Table of density of states near the Fermi level and Fermi velocity for crystals that contain platinum

The table holds the density of states near the Fermi level and Fermi velocity of 7 crystals that contain platinum. All values are my own calculations with HSE06, run in the unnamed plane-wave code.

```json
[
  {"crystal": "PtSi2", "structure": "fluorite", "DOS within 0.2 eV of the Fermi level (states/eV per atom)": 0.2, "mean Fermi velocity (×10⁵ m/s)": 8.715},
  {"crystal": "Pt2Rh", "structure": "I4/mmm", "DOS within 0.2 eV of the Fermi level (states/eV per atom)": 1.3, "mean Fermi velocity (×10⁵ m/s)": 4.692},
  {"crystal": "CdPt", "structure": "P4/mmm", "DOS within 0.2 eV of the Fermi level (states/eV per atom)": 0.2, "mean Fermi velocity (×10⁵ m/s)": 12.111},
  {"crystal": "PdPt", "structure": "P4/mmm", "DOS within 0.2 eV of the Fermi level (states/eV per atom)": 1.1, "mean Fermi velocity (×10⁵ m/s)": 4.635},
  {"crystal": "PtPb", "structure": "NiAs type", "DOS within 0.2 eV of the Fermi level (states/eV per atom)": 0.4, "mean Fermi velocity (×10⁵ m/s)": 11.177},
  {"crystal": "CuPt", "structure": "P4/mmm", "DOS within 0.2 eV of the Fermi level (states/eV per atom)": 0.4, "mean Fermi velocity (×10⁵ m/s)": 7.125},
  {"crystal": "Pt3Ru", "structure": "P4/mmm", "DOS within 0.2 eV of the Fermi level (states/eV per atom)": 0.8, "mean Fermi velocity (×10⁵ m/s)": 5.426}
]
```

On the whole, the density of states near the Fermi level is lower where the Fermi velocity is higher. Pt2Rh does not fit this: its Fermi velocity is higher than that of PdPt (4.692 ×10⁵ m/s against 4.635 ×10⁵ m/s), yet its density of states near the Fermi level is higher (1.3 states/eV per atom against 1.1 states/eV per atom).